Table of band gaps for crystals of two elements

The table holds calculated band gaps for 14 crystals of two elements. The method was HSE03, and the program was the unnamed code. Structure relaxation was done earlier, with PBE. The mean atomic mass was worked out from the formula. It is not a result of the calculations.

| crystal | band gap (eV) | mean atomic mass (u) |
|---|---|---|
| Sb2O3 (Fdd2) | 4.24 | 58.3 |
| Al2S3 (R-3) | 2.98 | 30.0 |
| SnC (R3m) | 1.30 | 65.4 |
| SiSn3 (P-4m2) | 0.00 | 96.1 |
| NiS (NiAs type) | 0.00 | 45.4 |
| PdS2 (Pa-3) | 0.00 | 56.8 |
| Au2O3 (Fdd2) | 2.18 | 88.4 |
| SnC (zinc blende) | 1.24 | 65.4 |
| Ga2S3 (R-3) | 0.96 | 47.1 |
| Al2O3 (Fdd2) | 5.88 | 20.4 |
| GaSb (zinc blende) | 0.31 | 95.7 |
| HfO2 (fluorite) | 5.13 | 70.2 |
| CoO (rock salt) | 0.00 | 37.5 |
| V6O13 (C2/m) | 0.00 | 27.0 |

Split the table in two. The 6 crystals that contain oxygen have a mean band gap of 2.91 eV. The rest have 0.85 eV. The mean atomic mass and the band gap show no clear relation in this table.